**Crystals of space group R3m, calculated mean nearest-neighbour distance, formation energy and density**

Table lists 10 crystals of space group R3m with mean nearest-neighbour distance, formation energy and density, calculated with PET-OMat-S in UPET. Mean atomic mass is not a calculated result. It follows from the formula.

```
crystal	mean nearest-neighbour distance (Å)	formation energy (eV/atom)	density (g/cm³)	mean atomic mass (u)
LaCu4Pd	2.65	-0.28	8.5	83.3
BaZrPCl	2.79	-1.33	4.7	73.7
MgRuP2	2.31	-0.13	3.7	46.8
Mg2Cd3S5	2.51	-0.95	3.6	54.6
Ti4VCN4	2.11	-1.49	5.4	31.0
In4BAs2P3	2.44	0.05	4.8	71.3
Y2Ni2BiSb	2.75	-0.78	7.9	104.3
GaSb3As4	2.64	0.04	4.5	91.8
LiFe3Co3SiGe3	2.39	-0.23	7.3	54.3
CdPbS2	2.64	-0.48	5.2	95.9
```

Crystals with a larger mean nearest-neighbour distance mostly have a higher mean atomic mass as well. Counterexample: mean nearest-neighbour distance of BaZrPCl is larger than that of CdPbS2 (2.79 Å, 2.64 Å), yet the mean atomic mass of BaZrPCl is lower (73.7 u, 95.9 u).